### Crystals of four elements: minimum direct gap, volume per atom, density and formation energy

Below are minimum direct gap, volume per atom, density and formation energy for 7 crystals of four elements, as obtained from calculations with PBEsol in Quantum ESPRESSO.

| crystal | minimum direct gap (eV) | volume per atom (Å³) | density (g/cm³) | formation energy (eV/atom) |
|---|---|---|---|---|
| AlGa2InP4 (P-42m) | 1.37 | 21.4 | 3.93 | -0.3828 |
| Cs2SnI3Br3 (Fmm2) | 0.27 | 39.3 | 4.71 | -1.2724 |
| TiSnPb2O6 (Fm-3m) | 2.59 | 12.8 | 8.81 | -1.8927 |
| Ba2NaIO6 (Fm-3m) | 2.39 | 14.5 | 5.97 | -1.9315 |
| SrMoSnO6 (P312) | 2.13 | 14.3 | 5.12 | -2.1837 |
| CaZr3Pb2O9 (Amm2) | 3.34 | 14.3 | 6.75 | -2.7948 |
| Ca2LaTaO6 (C2/m) | 3.66 | 14.0 | 5.88 | -3.1602 |

Of all entries, AlGa2InP4 shows the highest formation energy (-0.3828 eV/atom) and Ca2LaTaO6 the lowest (-3.1602 eV/atom). The data show a tendency for minimum direct gap to decrease as formation energy increases: entries with a higher formation energy mostly have a smaller minimum direct gap. Compared with SrMoSnO6, TiSnPb2O6 has a higher formation energy (-1.8927 eV/atom against -2.1837 eV/atom) but a larger minimum direct gap (2.59 eV against 2.13 eV), contrary to the tendency.